The defect formation energy and maximum gap near the Fermi level of point defects in crystals that contain tin

This table gives calculated values of the defect formation energy and maximum gap near the Fermi level for 13 point defects in crystals that contain tin, with every calculation done in VASP at the PBEsol level.

```
crystal,crystal structure,defect,defect formation energy (eV),max. gap near the Fermi level (eV)
Si5SnC6,Cm,"C vacancy (site 1 of 6), cell of 35 atoms",1.489,0.91
Sn3PbO4,–,"Sn vacancy (site 2 of 2), sheet, cell of 31 atoms",2.808,1.81
HfGe2SnO8,Cmm2,"O vacancy (site 2 of 4), cell of 23 atoms",4.569,1.14
Zn4SiSnO8,I-4,"O vacancy (next to 1 Si), cell of 27 atoms",5.015,1.85
GeSn3O8,Immm,"O vacancy (site 3 of 3), cell of 23 atoms",3.906,0.88
Ti2SnO6,C2,"H interstitial, cell of 37 atoms",0.417,2.26
Si4GeSnN8,Pm,"N vacancy (site 1 of 8), cell of 27 atoms",2.425,1.00
Hf4Si2GeSnO16,P-4m2,"O interstitial, cell of 25 atoms",1.436,2.62
Hf2SiSnO8,Immm,"O vacancy (next to 2 Hf and 1 Sn), cell of 35 atoms",4.401,1.85
SnSiO4,Cmmm,"Si vacancy, +2% biaxial strain in the (001) plane, cell of 23 atoms",13.508,1.98
TiSnPb2O6,P4mm,"Pb-on-Sn antisite, cell of 40 atoms",2.879,1.83
Si4SnC5,R3m,"Sn-on-Si antisite (site 4 of 4), cell of 40 atoms",2.586,1.06
SiGe4SnN8,R3m,"N vacancy (next to 3 Ge and 1 Sn), cell of 27 atoms",1.670,0.29
```

At 13.508 eV, the defect formation energy of the Si vacancy in SnSiO4 is the highest in the table, whereas the H interstitial in Ti2SnO6 has the lowest defect formation energy, with 0.417 eV. In this table, the maximum gap near the Fermi level and the defect formation energy do not seem to be related in any clear way.

Here the defects are neutral, with energies calculated for the exchange of atoms with the pure elements.